Mean nearest-neighbour distance, density and maximum atomic spin moment of crystals that contain iron

We calculated the mean nearest-neighbour distance, density and maximum atomic spin moment of 11 crystals that contain iron with PBEsol, using VASP 6.6.1. The results are listed below. The mean atomic mass is not a calculated result. It follows directly from the formula.

| crystal | structure | mean nearest-neighbour distance (Å) | mean atomic mass (u) | density (g/cm³) | max. spin moment of an atom (μB) |
|---|---|---|---|---|---|
| Fe2CoPtB4 | Pm | 1.967 | 51.1 | 10.2 | 1.07 |
| La4FeCuO8 | Cmmm | 2.166 | 57.4 | 6.8 | 2.67 |
| FeMo4S8 | F-43m | 2.297 | 53.5 | 5.2 | 3.07 |
| MnFe3 | P2/m | 2.389 | 55.6 | 8.6 | 2.09 |
| Fe7Ni | Pmmm | 2.417 | 56.2 | 8.5 | 2.55 |
| FeCo | P4/mmm | 2.430 | 57.4 | 8.8 | 2.31 |
| MnFe2Ni9 | Cmmm | 2.456 | 57.9 | 9.0 | 3.23 |
| FeNi4Pd | P-3m1 | 2.471 | 66.2 | 9.7 | 2.55 |
| FeSe | R-3m | 2.514 | 67.4 | 7.2 | 2.75 |
| FeNiSbI | P3m1 | 2.566 | 90.8 | 8.5 | 1.08 |
| Fe7CoPt8 | Cmmm | 2.647 | 125.7 | 15.6 | 2.88 |

Fe7CoPt8 has the largest mean nearest-neighbour distance in the table, 2.647 Å, and Fe2CoPtB4 has the smallest mean nearest-neighbour distance, 1.967 Å. The mean atomic mass and the mean nearest-neighbour distance tend to rise together: a higher mean atomic mass usually comes with a larger mean nearest-neighbour distance. La4FeCuO8 and MnFe3 run counter to this tendency. The mean atomic mass of La4FeCuO8 (57.4 u) exceeds that of MnFe3 (55.6 u), whereas the mean nearest-neighbour distance of La4FeCuO8 (2.166 Å) is smaller than that of MnFe3 (2.389 Å).